For 10 crystals of space group Pm that contain phosphorus I ran PET-OMat-S+D3(BJ) calculations in UPET. The table gives the resulting lattice parameter a, estimated Vickers hardness and transverse speed of sound.

| crystal | a (Å) | estimated Vickers hardness (GPa) | transverse speed of sound (km/s) |
|---|---|---|---|
| AlIn3SbAsP2 | 7.329 | 4 | 2.3 |
| In4SbAsP2 | 7.484 | 4 | 2.2 |
| Ga4SbAsP2 | 6.958 | 6 | 2.8 |
| Al2AsP | 6.806 | 6 | 3.7 |
| In8As5P3 | 7.387 | 4 | 2.3 |
| Al2In2SbAsP2 | 7.213 | 5 | 2.6 |
| Ga2B2Sb2AsP | 6.711 | 6 | 2.8 |
| Ga2In2Sb2AsP | 7.444 | 4 | 2.2 |
| Al4SbAsP2 | 6.960 | 5 | 3.3 |
| Al3InSbAsP2 | 7.070 | 5 | 3.0 |

Where the lattice parameter a is larger, the estimated Vickers hardness is mostly lower. In4SbAsP2 has the largest lattice parameter a in the table, 7.484 Å. Ga2B2Sb2AsP has the smallest, 6.711 Å.